# Computed volume per atom and Fermi velocity for a set of crystals that contain manganese

The following table holds the volume per atom and Fermi velocity of 14 crystals that contain manganese. The values come from calculations in the unnamed code with r2SCAN. The mean atomic mass follows from the chemical formula and is not a result of the calculations.

| crystal | structure | mean atomic mass (u) | volume per atom (Å³) | mean Fermi velocity (×10⁵ m/s) |
|---|---|---|---|---|
| MnAu2 | I4/mmm | 149.63 | 16.74 | 8.7 |
| MnAg | CsCl type | 81.40 | 16.67 | 8.5 |
| MnInPd2 | Heusler | 95.65 | 16.20 | 8.6 |
| MnPt | CsCl type | 125.01 | 15.06 | 7.4 |
| MnPd3 | Cu3Au type | 93.55 | 14.85 | 4.0 |
| MnGaPt2 | Heusler | 128.71 | 14.80 | 7.6 |
| MnInNiRh | Pmmm | 82.84 | 14.64 | 5.3 |
| MnZn | CsCl type | 60.16 | 14.10 | 6.3 |
| MnAl | CsCl type | 40.96 | 13.85 | 5.5 |
| MnRu2Ge | Heusler | 82.43 | 13.28 | 3.4 |
| MnAlRu2 | Heusler | 71.02 | 13.14 | 3.5 |
| MnNi3 | Cu3Au type | 57.75 | 11.17 | 4.3 |
| MnCo | WC type | 56.94 | 10.09 | 3.2 |
| MnB2 | P6/mmm | 25.52 | 7.87 | 3.5 |

- MnAu2 shows the largest volume per atom in the table, 16.74 Å³. The smallest volume per atom, 7.87 Å³, belongs to MnB2.
- As a tendency, the crystals with the higher Fermi velocities also have the larger volumes per atom.
- MnZn and MnPd3 depart from this tendency. The Fermi velocity of MnZn is higher (6.3 ×10⁵ m/s against 4.0 ×10⁵ m/s), but its volume per atom is smaller (14.10 Å³ against 14.85 Å³).
- Likewise, MnNi3 has a higher Fermi velocity than MnRu2Ge (4.3 ×10⁵ m/s against 3.4 ×10⁵ m/s) and still shows a smaller volume per atom (11.17 Å³ against 13.28 Å³).